**Sheets that contain zirconium: ionisation energy, minimum direct gap and electron affinity**

For 9 sheets that contain zirconium we ran HSE06 calculations in VASP 6.6.1. The table shows the resulting ionisation energy, minimum direct gap and electron affinity. Structure relaxation was done beforehand, using PBEsol.

| crystal | ionisation energy (eV) | minimum direct gap (eV) | electron affinity (eV) |
|---|---|---|---|
| ZrS2 | 6.9 | 2.605 | 5.03 |
| ZrHf2S6 | 6.9 | 2.075 | 4.96 |
| ZrSe2 | 6.0 | 1.869 | 4.95 |
| ZrHf2Ti2S10 | 6.6 | 1.858 | 5.22 |
| Zr3Se2S4 | 6.4 | 1.641 | 4.99 |
| Zr2Hf2Se5S3 | 6.2 | 1.286 | 4.96 |
| ZrTiSnSe6 | 6.0 | 1.190 | 5.22 |
| ZrTiSn2Se8 | 6.3 | 1.158 | 5.30 |
| Zr3SnS8 | 7.1 | 0.889 | 6.20 |

The minimum direct gap ranges from 0.889 eV for Zr3SnS8 up to 2.605 eV for ZrS2. Crystals with a larger electron affinity tend to have a smaller minimum direct gap, though not in every case. The tendency does not hold for ZrS2 and Zr2Hf2Se5S3. The electron affinity of ZrS2 is 5.03 eV and that of Zr2Hf2Se5S3 is 4.96 eV, but the minimum direct gap of ZrS2 (2.605 eV) is larger than that of Zr2Hf2Se5S3 (1.286 eV). ZrS2 and Zr3Se2S4 almost match in electron affinity, at 5.03 eV and 4.99 eV, but differ clearly in minimum direct gap, at 2.605 eV and 1.641 eV.